**Computed values: lattice parameter c, lattice parameter b and density of states near the Fermi level of crystals of space group F222 that contain germanium**

The table below lists the lattice parameter c, lattice parameter b and density of states near the Fermi level of 6 crystals of space group F222 that contain germanium, all calculated with LDA in VASP. Keep in mind that these calculations say nothing about whether every crystal here can actually be made. Some are known only on paper.

\begin{tabular}{lrrr}
\hline
crystal & c (Å) & b (Å) & DOS within 0.2 eV of the Fermi level (states/eV per atom) \\
\hline
TiVSi2Ge2 & 8.47 & 8.17 & 0.337 \\
TiTaSi2Ge2 & 8.67 & 8.34 & 0.274 \\
VNiSi2Ge2 & 8.98 & 7.86 & 0.784 \\
HfNiSi2Ge2 & 9.00 & 8.04 & 0.542 \\
ZrNiSi2Ge2 & 9.03 & 8.07 & 0.556 \\
TaNiSi2Ge2 & 9.18 & 8.03 & 0.594 \\
\hline
\end{tabular}

Looking down the column, VNiSi2Ge2 has the highest density of states near the Fermi level in the table (0.784 states/eV per atom), while TiTaSi2Ge2 has the lowest (0.274 states/eV per atom). Next, compare density of states near the Fermi level and lattice parameter b. In this table, a higher density of states near the Fermi level usually goes along with a smaller lattice parameter b. Not every pair follows it. Compare ZrNiSi2Ge2 and HfNiSi2Ge2: the density of states near the Fermi level of ZrNiSi2Ge2 is 0.556 states/eV per atom, that of HfNiSi2Ge2 is 0.542 states/eV per atom, but for the lattice parameter b we find 8.07 Å for ZrNiSi2Ge2 and 8.04 Å for HfNiSi2Ge2, so the lattice parameter b of ZrNiSi2Ge2 is larger.